Density and lattice parameter a of crystals of space group P3m1 that contain arsenic

The table below holds the density and lattice parameter a for 9 crystals of space group P3m1 that contain arsenic. All values are computed with WC in GPAW 26.7.0.

\begin{tabular}{lrr}
\hline
crystal & density (g/cm³) & a (Å) \\
\hline
In3SbAs2 & 5.7 & 4.3971 \\
GaInSbAs & 5.6 & 4.2930 \\
In3As2P & 5.4 & 4.2489 \\
GaIn2As3 & 5.5 & 4.2067 \\
Ga3SbAs2 & 5.4 & 4.1269 \\
GaInAsP & 5.0 & 4.0675 \\
Ga3As2P & 4.9 & 3.9734 \\
Al3As2P & 3.3 & 3.9679 \\
Ga6AsP5 & 4.3 & 3.8878 \\
\hline
\end{tabular}

The density ranges from 3.3 g/cm³ for Al3As2P up to 5.7 g/cm³ for In3SbAs2. Crystals with a larger lattice parameter a mostly have a higher density as well. Compare In3As2P with GaIn2As3. With 4.2489 Å against 4.2067 Å, In3As2P has a larger lattice parameter a, yet its density of 5.4 g/cm³ is lower than the 5.5 g/cm³ of GaIn2As3. Although Ga3As2P (3.9734 Å) and Al3As2P (3.9679 Å) are close in lattice parameter a, their density differs clearly, with 4.9 g/cm³ for Ga3As2P against 3.3 g/cm³ for Al3As2P.